Calculated formation energy, density, volume per atom and minimum direct gap of crystals of space group R-3m

The table below lists the formation energy, density, volume per atom and minimum direct gap of 13 crystals of space group R-3m, calculated with r2SCAN+D3(BJ) in GPAW.

```json
[
  {"crystal": "Bi2Te3", "formation energy (eV/atom)": -0.264, "density (g/cm³)": 7.65, "volume per atom (Å³)": 34.75, "minimum direct gap (eV)": 0.65},
  {"crystal": "Bi2TeSe2", "formation energy (eV/atom)": -0.345, "density (g/cm³)": 7.61, "volume per atom (Å³)": 30.71, "minimum direct gap (eV)": 0.98},
  {"crystal": "Bi2Se3", "formation energy (eV/atom)": -0.435, "density (g/cm³)": 7.52, "volume per atom (Å³)": 28.91, "minimum direct gap (eV)": 0.59},
  {"crystal": "Bi2TeS2", "formation energy (eV/atom)": -0.351, "density (g/cm³)": 7.05, "volume per atom (Å³)": 28.72, "minimum direct gap (eV)": 1.46},
  {"crystal": "In2Se3", "formation energy (eV/atom)": -0.666, "density (g/cm³)": 6.13, "volume per atom (Å³)": 25.27, "minimum direct gap (eV)": 0.69},
  {"crystal": "LiBiF4", "formation energy (eV/atom)": -2.627, "density (g/cm³)": 5.98, "volume per atom (Å³)": 13.51, "minimum direct gap (eV)": 4.75},
  {"crystal": "NaBiF4", "formation energy (eV/atom)": -2.695, "density (g/cm³)": 5.80, "volume per atom (Å³)": 14.68, "minimum direct gap (eV)": 4.98},
  {"crystal": "GaSe", "formation energy (eV/atom)": -0.685, "density (g/cm³)": 5.03, "volume per atom (Å³)": 24.55, "minimum direct gap (eV)": 1.31},
  {"crystal": "In2S3", "formation energy (eV/atom)": -0.819, "density (g/cm³)": 4.86, "volume per atom (Å³)": 22.25, "minimum direct gap (eV)": 1.40},
  {"crystal": "CdCl2", "formation energy (eV/atom)": -1.405, "density (g/cm³)": 4.13, "volume per atom (Å³)": 24.55, "minimum direct gap (eV)": 4.37},
  {"crystal": "GaP", "formation energy (eV/atom)": -0.354, "density (g/cm³)": 4.11, "volume per atom (Å³)": 20.36, "minimum direct gap (eV)": 1.61},
  {"crystal": "ScHO2", "formation energy (eV/atom)": -2.787, "density (g/cm³)": 3.26, "volume per atom (Å³)": 9.93, "minimum direct gap (eV)": 4.97},
  {"crystal": "CsRbH2", "formation energy (eV/atom)": -0.290, "density (g/cm³)": 3.17, "volume per atom (Å³)": 28.86, "minimum direct gap (eV)": 2.86}
]
```

The formation energy ranges from -2.787 eV/atom for ScHO2 to -0.264 eV/atom for Bi2Te3. The formation energy and the volume per atom broadly move together: crystals with a higher formation energy mostly show a larger volume per atom.

For GaP and GaSe the pattern is reversed: GaP has the higher formation energy (-0.354 eV/atom vs -0.685 eV/atom) but the smaller volume per atom (20.36 Å³ vs 24.55 Å³). For the 3 entries that contain tellurium, the mean formation energy comes to -0.320 eV/atom. For all other entries it is -1.276 eV/atom.